**Elastic constant C33, elastic constant C11 and Young's modulus of crystals that contain gallium**

The table lists the elastic constant C33, elastic constant C11 and Young's modulus of 9 crystals that contain gallium. All values were calculated with MACE-MPA-0 in MACE.

\begin{tabular}{lrrrr}
\hline
crystal & structure & C33 (GPa) & C11 (GPa) & Young's modulus (GPa) \\
\hline
Ga4GeSb2Te & I-42m & 66.5 & 67.39 & 61 \\
Al3GaIn3Sb7 & R3m & 87.5 & 77.79 & 54 \\
Ga5Sb4As & I-4 & 69.9 & 77.86 & 67 \\
Ga3InSb4 & R3m & 90.8 & 82.50 & 59 \\
Al2Ga3As2N3 & R3m & 190.2 & 125.57 & 84 \\
AlGa8Ni6 & R-3 & 283.6 & 206.55 & 172 \\
GaInCo2Cu2 & P-6m2 & 247.8 & 216.07 & 125 \\
Al2Ga2PN3 & P3m1 & 276.5 & 222.73 & 181 \\
La2AlGaO6 & R-3 & 332.0 & 312.39 & 235 \\
\hline
\end{tabular}

- The Young's modulus ranges from 54 GPa for Al3GaIn3Sb7 to 235 GPa for La2AlGaO6.
- In most pairs of crystals, the one with the higher Young's modulus also has the higher elastic constant C11.
- Compare Ga4GeSb2Te with Al3GaIn3Sb7. With 61 GPa against 54 GPa, Ga4GeSb2Te has the higher Young's modulus. Its elastic constant C11, however, is lower, at 67.39 GPa against 77.79 GPa.
- Crystals that contain antimony, 4 in all, average 60 GPa in Young's modulus, against 159 GPa for the rest.